Calculations with VASP 6.6.1 at the PBEsol level have now been completed for 12 crystals that contain manganese, and the table gives their mean nearest-neighbour distance and net spin moment per atom. The column of mean atomic masses follows from each formula and needs no calculation.

```
crystal,structure,mean atomic mass (u),mean nearest-neighbour distance (Å),net moment per atom (μB)
Ti4MnFeO8,F-43m,31,1.9797,0.483
MnAlCo2,Pm-3m,50,2.4106,1.000
Mn2FeCo5,C2/m,58,2.4164,2.012
Mn3GaCo4,I4/mmm,59,2.4230,1.503
ScZrMnCo,P4mm,63,2.6934,0.147
ScMn6Si3Sn3,P-6m2,63,2.5559,0.894
MnFeNi5Pt,Pmmm,75,2.4743,1.196
MnInCo,half-Heusler,76,2.5683,1.473
MnCoTe,half-Heusler,80,2.4981,1.333
MgMn6Sn6,P6/mmm,82,2.7075,1.019
MnIrSi,Pnma,92,2.4154,1.119
MnBe3CdAu3,R3,98,2.4357,0.000
```

The largest net spin moment per atom in the table belongs to Mn2FeCo5, at 2.012 μB, and the smallest to MnBe3CdAu3, at 0.000 μB. Here, mean atomic mass seems unrelated to net spin moment per atom. Close in net spin moment per atom, at 1.000 μB and 1.019 μB, MnAlCo2 and MgMn6Sn6 still lie well apart in mean atomic mass, with 50 u and 82 u.